Crystals that contain bismuth: density and shear modulus

Here we look at 10 crystals that contain bismuth. For each of them the table gives the density and shear modulus, calculated with MACE-MPA-0 in MACE 0.3.16.

| crystal | structure | density (g/cm³) | shear modulus (GPa) |
|---|---|---|---|
| Li6BiAs | P4/mmm | 4.1 | 25.2 |
| YV2BiO8 | I-4 | 5.7 | 50.6 |
| BiSb | P2_1/m | 7.9 | 10.5 |
| TiBiO3 | R3m | 7.7 | 47.2 |
| GeSnBi4Te8 | C2/m | 7.4 | 8.4 |
| AuBi2Sb2 | Aea2 | 9.9 | 3.8 |
| AuPdSn4Bi4 | C2 | 9.6 | 9.6 |
| Ca2Bi2O5 | P2_1/c | 6.2 | 18.2 |
| Al2Ga3Bi2P3 | R3m | 5.0 | 21.6 |
| BiSb7 | R3m | 6.7 | 14.5 |

Among the crystals in the table, YV2BiO8 has the highest shear modulus (50.6 GPa), and AuBi2Sb2 has the lowest shear modulus (3.8 GPa). If we compare the shear modulus with the density, we see a general tendency for a higher shear modulus to come with a lower density. TiBiO3 and Ca2Bi2O5 are one example that goes against this tendency. TiBiO3 has the higher shear modulus (47.2 GPa against 18.2 GPa), but its density is higher: 7.7 g/cm³ against 6.2 g/cm³. A further exception is YV2BiO8 compared with Li6BiAs: its shear modulus is higher (50.6 GPa against 25.2 GPa), yet its density is higher (5.7 g/cm³ against 4.1 g/cm³). The mean shear modulus is 38.7 GPa for the 3 crystals that contain oxygen, and 13.4 GPa for those that do not.